The table below lists the density and mean nearest-neighbour distance of 10 crystals of space group P6/mmm that contain boron, calculated with PBEsol in GPAW. The mean atomic mass is not a calculated result. It follows directly from the formula.

```
crystal    density (g/cm³)  mean nearest-neighbour distance (Å)  mean atomic mass (u)
LaLuIr6B4            15.62                                 2.36                   126
TaB2                 12.39                                 2.00                    68
YNi4B                 7.73                                 2.23                    56
LuIr3B2              16.44                                 2.35                   129
Mg2ReB6               6.10                                 1.97                    33
LuYIr6B4             15.41                                 2.35                   122
LuCo3B2              10.00                                 2.18                    62
Mg2MoB6               4.23                                 1.97                    23
Y3ScB8                4.86                                 2.11                    33
HfCo3B2              10.44                                 2.17                    63
```

Crystals with a higher mean atomic mass mostly have a larger mean nearest-neighbour distance as well, though not in every case. Compare TaB2 with YNi4B. The mean atomic mass of TaB2 is higher (68 u against 56 u), yet its mean nearest-neighbour distance (2.00 Å) is smaller than that of YNi4B (2.23 Å).